Crystals of two elements: calculated Fermi velocity and density of states near the Fermi level

The table below gives the Fermi velocity and density of states near the Fermi level for 8 crystals of two elements, all of them calculated with PW91 in SIESTA.

| crystal | structure | mean Fermi velocity (×10⁵ m/s) | DOS within 0.2 eV of the Fermi level (states/eV per atom) |
|---|---|---|---|
| NiSi | Pmmn | 5.73 | 0.29 |
| TaAl3 | I4/mmm | 3.35 | 0.16 |
| TiH | P4_2/mmc | 2.45 | 0.58 |
| TiZn3 | Cu3Au type | 3.56 | 0.79 |
| ScAg2 | I4/mmm | 5.12 | 0.41 |
| NaMg | Pmmn | 8.62 | 0.45 |
| PdSi | zinc blende | 9.56 | 0.45 |
| InPd | CsCl type | 9.31 | 0.39 |

Of the crystals in the table, TiZn3 has the highest density of states near the Fermi level, 0.79 states/eV per atom, and TaAl3 has the lowest, 0.16 states/eV per atom. I see no systematic connection between the density of states near the Fermi level and the Fermi velocity in these data.